Results for crystals of four elements: effective hole mass, density and effective electron mass

Below are effective hole mass, density and effective electron mass for 7 crystals of four elements. All numbers come from our own RPBE+D3 calculations in VASP.

| crystal | structure | hole mass (mₑ) | density (g/cm³) | electron mass (mₑ) |
|---|---|---|---|---|
| BiSbTe2Se | R3m | 0.249 | 6.85 | 0.165 |
| BiSbTeSe2 | R3m | 0.261 | 6.74 | 0.134 |
| Ag3Bi2SbS6 | P-3m1 | 0.293 | 6.58 | 0.240 |
| AlGaIn2O6 | P-6m2 | 2.041 | 6.02 | 0.228 |
| AlGaIn2S6 | P-6m2 | 0.914 | 4.04 | 0.085 |
| MgZn2CdS4 | Pm | 0.550 | 3.78 | 0.201 |
| KLiH2Se2 | P-4m2 | 1.038 | 2.50 | 0.395 |

The density is highest for BiSbTe2Se (6.85 g/cm³) and lowest for KLiH2Se2 (2.50 g/cm³). The table shows the effective hole mass mostly running against the density: higher density, smaller effective hole mass. Not every pair follows the pattern. For AlGaIn2O6 and MgZn2CdS4, the densities are 6.02 g/cm³ and 3.78 g/cm³, so AlGaIn2O6 has the higher density, yet the effective hole masses are 2.041 mₑ and 0.550 mₑ, and the effective hole mass of AlGaIn2O6 is the larger one.

Some of these crystals exist only on paper, and calculations like these do not show which of them can be made.